## Calculated ionisation energy, surface energy, minimum direct gap and mean nearest-neighbour distance of films that contain scandium

We calculated the ionisation energy, surface energy, minimum direct gap and mean nearest-neighbour distance of 7 films that contain scandium with PBE, using VASP. The values are collected below.

| crystal | crystal structure | film | ionisation energy (eV) | surface energy (J/m²) | minimum direct gap (eV) | mean nearest-neighbour distance (Å) |
|---|---|---|---|---|---|---|
| Sc5InN6(010) | Cmmm | 6.8 Å | 3.8 | 1.2 | 0.823 | 2.22 |
| Sc3Al2N5(010) | Immm | 8.9 Å | 3.9 | 1.0 | 0.719 | 2.11 |
| Sc2InN3(110) | I4/mmm | 9.2 Å | 4.1 | 0.9 | 1.047 | 2.22 |
| YScO3(11-20) | P3m1 | 5.3 Å | 4.3 | 1.3 | 2.899 | 2.05 |
| ScAl2GaN4(010) | Cm | 6.5 Å | 5.1 | 1.6 | 2.358 | 1.87 |
| ScAl2Ga3N6(10-10) | P31m | 14.6 Å | 5.9 | 1.9 | 2.211 | 1.91 |
| ScAlO3(11-20) | R-3 | 10.2 Å | 6.4 | 1.4 | 3.539 | 1.91 |

There is a general tendency for the minimum direct gap to be larger in crystals where the ionisation energy is higher. Compare ScAl2Ga3N6(10-10) and YScO3(11-20): the ionisation energy of ScAl2Ga3N6(10-10) is higher (5.9 eV against 4.3 eV), while its minimum direct gap of 2.211 eV is smaller than the 2.899 eV of YScO3(11-20).

ScAlO3(11-20) has the highest ionisation energy, at 6.4 eV. Sc5InN6(010) has the lowest, at 3.8 eV. Averaged over the 4 crystals that contain aluminium, the ionisation energy is 5.3 eV. For the rest it is 4.1 eV.